Here are calculated minimum direct gap and effective hole mass for 11 crystals of three elements. The calculations were done with WC in GPAW. The crystal structures were relaxed with r2SCAN before these calculations. I took the mean atomic mass straight from the formula, not from the calculations.

| crystal | mean atomic mass (u) | minimum direct gap (eV) | hole mass (mₑ) |
|---|---|---|---|
| Cs2CdCl4 (I4/mmm) | 74 | 3.461 | 0.8 |
| Ga3As2P (Imm2) | 65 | 0.829 | 0.1 |
| Al3SbAs2 (Cm) | 59 | 1.003 | 0.2 |
| Na2Hf3Cl8 (R3m) | 67 | 0.402 | 1.8 |
| ZnGe2O3 (C2/m) | 43 | 2.067 | 1.2 |
| Al3As2P (Imm2) | 44 | 1.464 | 0.3 |
| Sr2ZnP2 (I4/mmm) | 61 | 0.912 | 0.4 |
| Al6GaP7 (Cm) | 32 | 1.778 | 0.3 |
| Zn4Te3Se (P-4m2) | 90 | 0.962 | 0.2 |
| RbLiH2 (P4/mmm) | 24 | 1.857 | 0.7 |
| Cd4CCl4 (I4/mmm) | 67 | 0.915 | 1.3 |

The largest effective hole mass in the table belongs to Na2Hf3Cl8 (1.8 mₑ), the smallest to Ga3As2P (0.1 mₑ). In this set, minimum direct gap and effective hole mass do not seem to be related in any clear way. I would not tell Sr2ZnP2 and Cd4CCl4 apart by minimum direct gap (0.912 eV and 0.915 eV), but their effective hole mass values, 0.4 mₑ and 1.3 mₑ, differ clearly. The 3 crystals that contain chlorine have a mean effective hole mass of 1.3 mₑ. The others average 0.4 mₑ.